Calculations with PBE in VASP 6.6.1 provided the volume per atom and net spin moment per atom for the 10 crystals that contain palladium in the following table. The mean atomic mass is not a result of the calculations but follows directly from the formula.

```
crystal	structure	volume per atom (Å³)	mean atomic mass (u)	net moment per atom (μB)
SrCoPdBi2	P2_1/m	24.9	134	0.298
MnPd2Bi	Pmma	18.0	119	0.000
FePdSb6	C2/m	25.2	112	0.000
La6Mn4Pd13	Im-3m	20.6	106	0.000
FeNiPdPt	Cmmm	13.7	104	1.061
FePd9	P-6m2	15.1	101	0.569
GaCoPd4	Pnma	14.7	92	0.000
Co3Ni2Pd5	P3m1	13.4	83	0.842
FeCoPd2	Cmmm	13.6	82	1.402
Ca4NiPd4As5	Cmcm	20.4	73	0.000
```

The 4 crystals that contain iron have a mean net spin moment per atom of 0.758 μB, while the others average 0.190 μB. Crystals with a larger net spin moment per atom mostly have a smaller volume per atom. This does not hold for SrCoPdBi2 and MnPd2Bi. The net spin moment per atom of SrCoPdBi2 is larger (0.298 μB against 0.000 μB), while its volume per atom is larger (24.9 Å³ against 18.0 Å³).